Listed here are 13 films with (100) faces together with their band gap, ionisation energy and electron affinity, each obtained from an r2SCAN calculation in VASP 6.6.1. Before these calculations, the structures were relaxed with PBEsol.

| crystal | crystal structure | film | band gap (eV) | ionisation energy (eV) | electron affinity (eV) |
|---|---|---|---|---|---|
| HfO2(100) | P4_2/nmc | 5.3 Å | 3.011 | 4.83 | 1.82 |
| SrZnNF(100) | P4/nmm | 3.7 Å | 1.175 | 3.05 | 1.87 |
| Al2O3(100) | C2/m | 22.9 Å | 5.156 | 7.11 | 1.96 |
| ZrHfO4(100) | Pmmn | 3.6 Å | 4.154 | 6.39 | 2.23 |
| Si5C(100) | I-4m2 | 3.6 Å, H-capped | 1.136 | 4.46 | 3.32 |
| ZrSiO4(100) | I-4m2 | 3.7 Å | 4.342 | 7.67 | 3.33 |
| ZnCd4Se2S3(100) | Imm2 | 4.1 Å | 2.558 | 6.15 | 3.59 |
| Si3Sn(100) | Pmma | 7.9 Å, H-capped | 1.151 | 4.80 | 3.65 |
| Ag2S(100) | Cmcm | 7.0 Å | 1.046 | 5.09 | 4.05 |
| CdCu2GeSe4(100) | I-42m | 5.7 Å | 1.009 | 5.42 | 4.41 |
| MgHg2Te2S(100) | Imm2 | 8.9 Å | 0.890 | 5.49 | 4.60 |
| Zn2GeSn2O8(100) | C2/m | 15.6 Å | 2.242 | 7.56 | 5.32 |
| HfSnS4(100) | P2_1 | 18.6 Å | 0.831 | 6.72 | 5.88 |

In general, the band gap tends to be smaller where the electron affinity is larger, though not in every case. Not every pair follows the pattern. For ZrSiO4(100) and SrZnNF(100), the electron affinities are 3.33 eV and 1.87 eV, so ZrSiO4(100) has the larger electron affinity, yet the band gaps are 4.342 eV and 1.175 eV, and the band gap of ZrSiO4(100) is the larger one. Zn2GeSn2O8(100) and Si5C(100) form a further exception. The electron affinity of Zn2GeSn2O8(100) is larger (5.32 eV versus 3.32 eV), while its band gap (2.242 eV) is larger than that of Si5C(100) (1.136 eV). Averaged over the 5 crystals that contain oxygen, the band gap is 3.781 eV, compared with 1.224 eV for the rest.